The table lists the minimum direct gaps of 14 crystals that contain silicon, calculated with HSE06 in VASP. All crystal structures used here come from an earlier relaxation with PBE+D3(BJ). Mean atomic masses come from the chemical formulas, not from the calculations.

```
crystal,mean atomic mass (u),minimum direct gap (eV)
Si3As2O9 (P6_3/m),27,6.545
ZnSiN2 (R3m),30,1.969
SiS2 (CdI2 type),31,2.866
SiS2 (Ibam),31,4.171
SiS2 (P4_2/nmc),31,2.958
SiS2 (I-42d),31,3.945
SiGeN2 (P3m1),32,2.128
Mg2SiSe6S (R3),58,1.720
SiSe2 (CdI2 type),62,1.869
SiSe2 (I-42d),62,3.113
Hg2SiO4 (Fddd),70,2.928
SiPbP2 (R3m),74,1.660
SiPbP2 (P3m1),74,1.617
SiSn4Se10 (P-3m1),86,1.365
```

In this set, the minimum direct gap is largest for Si3As2O9 (6.545 eV) and smallest for SiSn4Se10 (1.365 eV). Across the table, minimum direct gap and mean atomic mass mostly move in opposite directions, a larger minimum direct gap usually meaning a lower mean atomic mass. Despite a minimum direct gap of 3.113 eV, larger than the 1.969 eV of ZnSiN2, SiSe2 (I-42d) has a mean atomic mass of 62 u, which is higher than the 30 u of ZnSiN2. SiS2 (P4_2/nmc) and Hg2SiO4 have nearly the same minimum direct gap (2.958 eV and 2.928 eV) but clearly different mean atomic masses (31 u and 70 u).